LDA calculations in Quantum ESPRESSO 7.5 gave the minimum direct gaps listed here for 14 crystals of four elements. Relaxation of the structures had been done with rev-vdW-DF2, ahead of the calculations listed here. Unlike the other columns, the mean atomic mass followed directly from the formula.

```
crystal,mean atomic mass (u),minimum direct gap (eV)
AlGaB2N4 (Pmm2),21.8,2.698
Al2GaBN4 (Pmm2),23.8,2.250
ScInH2F2 (R3m),33.3,1.216
YGa2BN4 (P3m1),36.9,1.595
PbHClO (C2/m),64.9,2.704
KInBrCl (Amm2),67.3,1.998
VReW2S8 (Imm2),71.8,1.093
TaPb3PO8 (R3m),74.0,2.826
MgCdPb2O4 (P4mm),76.9,1.506
WMoTeS3 (P3m1),83.9,1.154
TiPbSeC (R3m),86.5,0.733
Ge2Sn2TeSe3 (Pm),93.4,0.597
GeSb2Te3Se (Cm),111.1,0.195
Pb4TeSeS2 (Pm),137.4,0.497
```

On the whole, a larger minimum direct gap went with a lower mean atomic mass in this table. TaPb3PO8 and ScInH2F2 did not fit the tendency. TaPb3PO8 had the larger minimum direct gap, 2.826 eV against 1.216 eV, and still the higher mean atomic mass, 74.0 u against 33.3 u. The largest minimum direct gap was found for TaPb3PO8, at 2.826 eV. The smallest minimum direct gap was that of GeSb2Te3Se, at 0.195 eV.